**Films that contain zirconium and their mean nearest-neighbour distance, minimum direct gap and ionisation energy**

So what's in the table: 8 films that contain zirconium, with mean nearest-neighbour distance, minimum direct gap and ionisation energy for each, worked out using PBEsol in the unnamed code.

\begin{tabular}{lrrrrr}
\hline
crystal & crystal structure & film & mean nearest-neighbour distance (Å) & minimum direct gap (eV) & ionisation energy (eV) \\
\hline
CaZrS3(010) & Pnma & 7.4 Å & 2.5176 & 1.36 & 5.485 \\
ZrTiPb2O6(010) & Amm2 & 4.0 Å & 1.9788 & 1.38 & 4.998 \\
ZrTiO4(001) & P2/c & 12.7 Å & 1.9307 & 2.28 & 6.142 \\
ZrO2(100) & P4\_2/nmc & 5.4 Å & 2.0606 & 2.59 & 4.757 \\
Ba2ZrO4(100) & I4/mmm & 8.3 Å & 2.2095 & 2.92 & 3.883 \\
Li2MgZrO4(100) & I-4m2 & 8.4 Å & 2.0396 & 3.84 & 5.360 \\
ScZrTaO6(100) & P4\_2nm & 4.8 Å & 1.9131 & 4.03 & 7.732 \\
ZrSiO4(001) & – & 13 Å, O at the surface & 1.7347 & 4.21 & 7.448 \\
\hline
\end{tabular}

Crystals with a higher ionisation energy mostly have a smaller mean nearest-neighbour distance. CaZrS3(010) and ZrTiPb2O6(010) don't follow the trend. The ionisation energy of CaZrS3(010) is 5.485 eV, that of ZrTiPb2O6(010) 4.998 eV, yet CaZrS3(010) has the larger mean nearest-neighbour distance: 2.5176 Å against 1.9788 Å. The range of mean nearest-neighbour distance runs from 1.7347 Å for ZrSiO4(001) up to 2.5176 Å for CaZrS3(010).